### Crystals of three elements, calculated minimum direct gaps

The table lists the minimum direct gaps of 7 crystals of three elements, calculated with HSE06 in VASP 6.6.1. The structures used here are those relaxed with PBEsol. The formula, not the calculation, gives the mean atomic mass.

\begin{tabular}{lrr}
\hline
crystal & minimum direct gap (eV) & mean atomic mass (u) \\
\hline
CdTiO3 (Pna2\_1) & 3.999 & 42 \\
Y2ZrO5 (C2/c) & 6.086 & 44 \\
SrZrO3 (P6\_3/mmc) & 4.944 & 45 \\
Y3TaO7 (C222\_1) & 5.335 & 51 \\
Cs2TiCl6 (Fm-3m) & 3.605 & 58 \\
MgCdTe2 (I-42d) & 2.393 & 98 \\
TlPbI3 (Cmcm) & 2.787 & 158 \\
\hline
\end{tabular}

Where the mean atomic mass is higher, the minimum direct gap is mostly smaller. The tendency fails for Y3TaO7 compared with CdTiO3: mean atomic mass 51 u against 42 u, yet minimum direct gap 5.335 eV against 3.999 eV, so its minimum direct gap is larger despite its higher mean atomic mass.

Crystals that contain oxygen (4 in the table) average 5.091 eV in minimum direct gap, the remaining ones 2.928 eV. The minimum direct gap is largest for Y2ZrO5 and smallest for MgCdTe2, at 6.086 eV and 2.393 eV.